### Crystals of the Cu3Au type compared by density of states near the Fermi level and Fermi velocity

Here we collect 13 crystals of the Cu3Au type and list their density of states near the Fermi level and Fermi velocity. All values were calculated with PBEsol, using FLEUR MaX-R8.1.

| crystal | DOS within 0.2 eV of the Fermi level (states/eV per atom) | mean Fermi velocity (×10⁵ m/s) |
|---|---|---|
| ZrAl3 | 0.45 | 7.46 |
| TaZn3 | 0.31 | 5.94 |
| TaCo3 | 0.97 | 2.60 |
| TaIr3 | 0.36 | 6.20 |
| TaRu3 | 1.09 | 4.90 |
| AuPt3 | 1.04 | 4.04 |
| Zn3Au | 0.24 | 13.35 |
| Pt3Sn | 0.29 | 3.12 |
| VIr3 | 0.56 | 4.68 |
| Ru3W | 0.87 | 5.06 |
| TaRh3 | 0.52 | 5.38 |
| YAl3 | 0.32 | 7.80 |
| HfCo3 | 1.23 | 2.41 |

As a rule, the crystals with a higher Fermi velocity have a lower density of states near the Fermi level, though the rule is not strict. TaRh3 and Pt3Sn run against this: TaRh3 has the higher Fermi velocity (5.38 ×10⁵ m/s against 3.12 ×10⁵ m/s), yet its density of states near the Fermi level is higher (0.52 states/eV per atom against 0.29 states/eV per atom). The series TaCo3 0.97 states/eV per atom, TaRh3 0.52 states/eV per atom, TaIr3 0.36 states/eV per atom swaps one element for its heavier neighbour in the same group, and the density of states near the Fermi level falls throughout.